For 12 crystals that contain platinum, the table gives the density and mean nearest-neighbour distance as calculated with RPBE in VASP. The column of mean atomic mass comes from the formula, not from the calculations.

```
crystal      structure  mean atomic mass (u)  density (g/cm³)  mean nearest-neighbour distance (Å)
CaAl9Pt2        P6/mmm                  56.1             4.79                                2.646
Ni2Pt2RuSi4       P3m1                  80.1             8.73                                2.376
Ti2CoPt         P4/mmm                  87.4             9.75                                2.675
Ni2Pt2IrSi4       P3m1                  90.2             9.70                                2.379
Hf3Ti3Al2Pt       Amm2                 103.1             8.92                                2.773
PtIrSi2         P4/mmm                 110.9            12.96                                2.637
PtSi              Pnma                 111.6            11.89                                2.447
PtAs2             Pnnm                 115.0             9.76                                2.499
Pt2SiGe         Pmn2_1                 122.7            12.43                                2.491
Pt2Si           I4/mmm                 139.4            14.44                                2.502
YPt5            P6/mmm                 177.4            15.73                                2.770
AuPt            P4/mmm                 196.0            19.07                                2.868
```

In the table, the highest density belongs to AuPt (19.07 g/cm³) and the lowest density to CaAl9Pt2 (4.79 g/cm³). A higher mean atomic mass mostly goes with a higher density. Hf3Ti3Al2Pt runs against this tendency: its mean atomic mass is higher than that of Ti2CoPt (103.1 u vs. 87.4 u), but its density is lower (8.92 g/cm³ vs. 9.75 g/cm³). Hf3Ti3Al2Pt is less dense than Ti2CoPt despite its heavier atoms because they take up more room, 19.19 Å³ per atom against 14.90 Å³. The same holds for PtAs2 and PtIrSi2: although the mean atomic mass of PtAs2 (115.0 u) is higher than that of PtIrSi2 (110.9 u), the density of PtAs2 (9.76 g/cm³) is lower than that of PtIrSi2 (12.96 g/cm³). Since density is mean atomic mass over volume per atom, the larger volume per atom of PtAs2 (19.55 Å³, compared with 14.20 Å³ for PtIrSi2) outweighs its heavier atoms and makes it less dense.